Computed mean nearest-neighbour distance and maximum atomic spin moment of selected sheets that contain chlorine

Below are the mean nearest-neighbour distance and maximum atomic spin moment of 8 sheets that contain chlorine. None of these values is measured: each was calculated with PBEsol, using SIESTA.

```
crystal	mean nearest-neighbour distance (Å)	max. spin moment of an atom (μB)
CoCl2	2.390	2.47
CoBrCl	2.434	2.43
NiCl2	2.370	1.42
FeCl3	2.377	3.90
FeCl2	2.433	3.55
VClO	2.082	1.89
CrCl3	2.326	2.94
CaCuCl4	2.467	0.47
```

FeCl3 has the largest maximum atomic spin moment in the table, at 3.90 μB, whereas the smallest maximum atomic spin moment belongs to CaCuCl4, at 0.47 μB. The maximum atomic spin moment and the mean nearest-neighbour distance do not appear to be related in any clear way for these crystals.